The table lists the density and volume per atom of 10 crystals of two elements, calculated with PBEsol in Quantum ESPRESSO.

```
crystal,structure,density (g/cm³),volume per atom (Å³)
Ru3W,Cu3Au type,14.6,13.89
Pd4S,P-42_1c,10.5,14.48
InN,WC type,8.3,12.96
ZrTe,WC type,7.8,23.41
CaGe2,Cmmm,4.6,22.52
Si5Pb,C2/m,4.2,22.67
Al3O4,Fd-3m,3.5,9.77
CO2,P3_221,3.4,7.16
MgTi,CsCl type,3.3,18.37
LiSc3,Immm,2.7,21.79
```

Sorting by density gives no recognisable order in volume per atom. The density follows from two numbers: the mean atomic mass in u and the volume per atom in Å³. Their ratio, times 1.6605, is the density in g/cm³.